In the following table, 7 silicon-doped crystals are compared by their change in volume per atom and distance to the site's neighbours, each value calculated with r2SCAN in VASP.

<table>
<tr><th>crystal</th><th>crystal structure</th><th>defect</th><th>change in volume (%)</th><th>mean distance to neighbours (Å)</th></tr>
<tr><td>AlGaIn2N4</td><td>I-4</td><td>Si-doped, cell of 32 atoms</td><td>-0.785</td><td>1.7814</td></tr>
<tr><td>Ga5BP6</td><td>P3m1</td><td>Si-doped, cell of 36 atoms</td><td>0.311</td><td>2.3432</td></tr>
<tr><td>Al4NiCu</td><td>P3m1</td><td>Si-doped, cell of 24 atoms</td><td>-0.803</td><td>2.3725</td></tr>
<tr><td>Ga3In3As5P</td><td>Pmm2</td><td>Si-doped, cell of 24 atoms</td><td>-1.098</td><td>2.3759</td></tr>
<tr><td>CdTe</td><td>zinc blende</td><td>Si-doped, cell of 32 atoms</td><td>-1.725</td><td>2.5607</td></tr>
<tr><td>Cr2AlC</td><td>P6_3/mmc</td><td>Si-doped, cell of 32 atoms</td><td>-0.805</td><td>2.7008</td></tr>
<tr><td>NaSnSb</td><td>P6_3mc</td><td>Si-doped, cell of 24 atoms</td><td>-2.797</td><td>2.9751</td></tr>
</table>

Among these crystals, the largest distance to the site's neighbours belongs to Si-doped NaSnSb (2.9751 Å) and the smallest distance to the site's neighbours to Si-doped AlGaIn2N4 (1.7814 Å). In most cases, a crystal with a larger distance to the site's neighbours has a smaller change in volume per atom. Against this trend, Si-doped Ga5BP6 has a larger distance to the site's neighbours than Si-doped AlGaIn2N4 (2.3432 Å and 1.7814 Å), but a change in volume per atom that is larger, 0.311 % as opposed to -0.785 %. A mean distance to the site's neighbours of 2.1668 Å is found for the 3 crystals that contain gallium, compared with 2.6523 Å for the others. Close in distance to the site's neighbours (2.3432 Å and 2.3759 Å), the crystals Si-doped Ga5BP6 and Si-doped Ga3In3As5P are far apart in change in volume per atom, at 0.311 % and -1.098 %.